Table of electronic permittivity, longitudinal speed of sound, elastic constant C44 and transverse speed of sound for crystals of two elements

This table gives calculated values of the electronic permittivity, longitudinal speed of sound, elastic constant C44 and transverse speed of sound for 9 crystals of two elements. All values come from PBE+D3(BJ) calculations run in VASP 6.6.1.

```
crystal,structure,electronic relative permittivity,longitudinal speed of sound (km/s),C44 (GPa),transverse speed of sound (km/s)
BP,zinc blende,9.181,11.42,195,7.47
GaN,wurtzite,5.853,7.28,90,4.18
GaN,zinc blende,6.062,7.26,149,4.15
GaP,zinc blende,10.361,6.09,68,3.57
ZnSe,zinc blende,7.230,4.34,38,2.27
CsCl,CsCl type,2.830,2.77,8,1.58
CsH,CsCl type,3.679,2.57,5,1.57
CsBr,CsCl type,3.038,2.44,7,1.41
CsI,CsCl type,3.348,2.21,7,1.29
```

With 10.361, the electronic permittivity of GaP is the highest in this table. The electronic permittivity of CsCl, 2.830, is the lowest. Crystals with a higher transverse speed of sound tend to have a higher electronic permittivity as well. GaN (wurtzite) and GaP go against this tendency. The transverse speed of sound is 4.18 km/s for GaN (wurtzite) and 3.57 km/s for GaP, so it is higher for GaN (wurtzite), but the electronic permittivity of GaN (wurtzite) is lower: 5.853 compared with 10.361.